The values of Grüneisen parameter and formation energy in the table come from PET-OMAD-S calculations in UPET 0.3.1 on 9 crystals of two elements.

```
crystal    structure  Grüneisen parameter at 300 K  formation energy (eV/atom)
MgS      zinc blende                          0.54                       -1.42
HfRh3     Cu3Au type                          2.13                       -0.75
CaSi            Cmcm                          1.32                       -0.59
BeTe        wurtzite                          0.72                       -0.35
NbSb2           C2/m                          1.31                       -0.33
Ti3Hg          Pm-3n                          1.60                       -0.21
TaRu3     Cu3Au type                          2.30                       -0.20
CuPd       CsCl type                          2.35                       -0.11
Al3In     Cu3Au type                          0.22                        0.13
```

The formation energy ranges from -1.42 eV/atom for MgS to 0.13 eV/atom for Al3In. We find no clear link between the Grüneisen parameter and the formation energy in this set.